## Calculated lattice parameter c and minimum direct gap of crystals of space group Ibam

The table below listed the lattice parameter c and minimum direct gap of 6 crystals of space group Ibam, all calculated with r2SCAN in the unnamed code.

| crystal | c (Å) | minimum direct gap (eV) |
|---|---|---|
| ZnSiO3 | 5.4753 | 4.181 |
| K2NaAlAs2 | 6.4636 | 1.894 |
| K2TiAs2 | 6.5115 | 0.569 |
| K2GeAs2 | 6.5691 | 1.215 |
| K2PbAs2 | 7.1615 | 0.798 |
| YB3O6 | 7.7591 | 5.865 |

Knowing the minimum direct gap of a crystal in this set did not tell us much about its lattice parameter c. Of all entries, YB3O6 had the largest minimum direct gap (5.865 eV) and K2TiAs2 the smallest minimum direct gap (0.569 eV).